For 11 crystals that contain niobium, elastic constant C11, formation energy and elastic constant C12 were calculated with PET-OMAD-S using UPET and are tabulated below.

```
crystal,structure,C11 (GPa),formation energy (eV/atom),C12 (GPa)
TaNbRh6,P4/mmm,481,-0.588,110
Ta2Nb3C5,R-3m,467,-0.656,175
Ta2NbV3C6,P-6,383,-0.073,210
Nb3CN,R3m,378,-0.832,129
Nb4AlRuC2,P-3m1,344,-0.480,109
Nb3Au,Pm-3n,307,-0.143,114
HfNb3Si2C6,P3m1,294,0.017,128
YNbBe2SiGe,P-3m1,291,-0.575,73
ScNbCS,R3m,288,-1.173,79
Ta2Nb3P5,R-3m,247,-0.626,131
Ti2NbAl5,P4/mmm,172,-0.361,89
```

The highest formation energy belongs to HfNb3Si2C6, at 0.017 eV/atom. The lowest formation energy belongs to ScNbCS, at -1.173 eV/atom. No clear link between elastic constant C12 and formation energy appears in these data. With elastic constant C12 values of 129 GPa and 128 GPa, Nb3CN and HfNb3Si2C6 are close, yet their formation energy differs clearly: -0.832 eV/atom against 0.017 eV/atom.